# Films with (11-20) faces that contain phosphorus compared by mean nearest-neighbour distance and surface energy

Each row of the table belongs to one of 17 films with (11-20) faces that contain phosphorus and gives mean nearest-neighbour distance and surface energy, calculated with MACE-MPA-0 in MACE.

<table>
<tr><th>crystal</th><th>crystal structure</th><th>film</th><th>mean nearest-neighbour distance (Å)</th><th>surface energy (J/m²)</th></tr>
<tr><td>Ga5As2P3(11-20)</td><td>R3m</td><td>3.9 Å</td><td>2.3541</td><td>0.6</td></tr>
<tr><td>Al2In3As2P3(11-20)</td><td>R3m</td><td>4.1 Å</td><td>2.4356</td><td>0.5</td></tr>
<tr><td>Al3SbAsP(11-20)</td><td>P3m1</td><td>8.2 Å</td><td>2.4287</td><td>0.5</td></tr>
<tr><td>Ga2AsP(11-20)</td><td>R3m</td><td>11.8 Å</td><td>2.3864</td><td>0.6</td></tr>
<tr><td>Ga2In3As2P3(11-20)</td><td>R3m</td><td>6.1 Å</td><td>2.4832</td><td>0.5</td></tr>
<tr><td>Al2InP3(11-20)</td><td>P3m1</td><td>8.0 Å</td><td>2.3734</td><td>0.7</td></tr>
<tr><td>Ga4InAs2P3(11-20)</td><td>R3m</td><td>6.0 Å</td><td>2.3838</td><td>0.6</td></tr>
<tr><td>Al2AsP(11-20)</td><td>P3m1</td><td>5.9 Å</td><td>2.3590</td><td>0.7</td></tr>
<tr><td>B2PN(11-20)</td><td>R3m</td><td>4.4 Å</td><td>1.6134</td><td>0.9</td></tr>
<tr><td>In5P3N2(11-20)</td><td>R3m</td><td>5.8 Å</td><td>2.2922</td><td>0.6</td></tr>
<tr><td>InP(11-20)</td><td>wurtzite</td><td>4.2 Å</td><td>2.4961</td><td>0.5</td></tr>
<tr><td>AlP(11-20)</td><td>wurtzite</td><td>3.9 Å</td><td>2.2908</td><td>0.7</td></tr>
<tr><td>AlGa2AsP2(11-20)</td><td>P3m1</td><td>5.9 Å</td><td>2.3517</td><td>0.7</td></tr>
<tr><td>WP(11-20)</td><td>WC type</td><td>6.4 Å</td><td>2.4247</td><td>2.2</td></tr>
<tr><td>Na4HgP2(11-20)</td><td>R-3m</td><td>5.0 Å</td><td>2.6313</td><td>0.4</td></tr>
<tr><td>Ga2SbP(11-20)</td><td>P3m1</td><td>8.3 Å</td><td>2.4345</td><td>0.4</td></tr>
<tr><td>AlInP2(11-20)</td><td>R3m</td><td>6.1 Å</td><td>2.3933</td><td>0.7</td></tr>
</table>

Na4HgP2(11-20) shows the largest mean nearest-neighbour distance here (2.6313 Å), B2PN(11-20) the smallest (1.6134 Å). A tendency is clear: where the mean nearest-neighbour distance is larger, the surface energy is mostly lower. Against the trend, the surface energy of WP(11-20) (2.2 J/m²) is higher than that of In5P3N2(11-20) (0.6 J/m²), even though the mean nearest-neighbour distance of WP(11-20) is larger, 2.4247 Å against 2.2922 Å.